### Band gaps, computed for crystals that contain aluminium

For 6 crystals that contain aluminium, this entry gives band gaps as obtained from PBEsol calculations in FLEUR. Relaxed structures served as input, obtained beforehand with r2SCAN. Only the formula is needed for the mean atomic mass, which is therefore not a result of the calculations.

| crystal | structure | mean atomic mass (u) | band gap (eV) |
|---|---|---|---|
| ScAl2N3 | Immm | 23.49 | 1.2 |
| Al2GaInN4 | P-6m2 | 36.82 | 1.3 |
| Al3InAs4 | P-43m | 61.93 | 1.3 |
| AlGa2As3 | P3m1 | 65.20 | 0.7 |
| AlTe | rock salt | 77.29 | 0.0 |
| TiAlPt2 | P4/mmm | 116.25 | 0.0 |

The band gap and the mean atomic mass mostly move in opposite directions in this table. Al3InAs4 runs against this tendency: its band gap of 1.3 eV is larger than that of ScAl2N3 (1.2 eV), yet its mean atomic mass, 61.93 u, is higher than the 23.49 u of ScAl2N3.